The table lists the minimum optical phonon frequency and volume per atom of 13 crystals of space group Imm2, calculated with SevenNet-0+D3(BJ) in SevenNet 0.13.0.

```
crystal,min. optical phonon at Γ (cm⁻¹),volume per atom (Å³)
Ti2SiGeO8,119.74,9.59
Ti2SiSnO8,87.66,10.26
SrHfAl2O6,-187.46,10.30
HfSi2PbO8,-199.95,10.47
Hf2SiSnO8,76.99,11.31
Zr2SiSnO8,81.12,11.57
AlInCu2O4,26.17,11.96
Ti2SO,88.82,12.18
LaSc3O6,-31.54,12.51
Sb2CO5,-238.41,12.97
BaSrCuO3,95.77,15.87
SnSiO4,-85.13,21.17
Mg5SeS4,68.06,22.92
```

Ranked by volume per atom, the crystals show no orderly sequence in minimum optical phonon frequency. Of the crystals listed, 3 contain titanium. Their minimum optical phonon frequency averages 98.74 cm⁻¹, that of the others -39.44 cm⁻¹. Imaginary phonon frequencies are given in the table as negative values. Each one indicates an instability of the structure in its present form.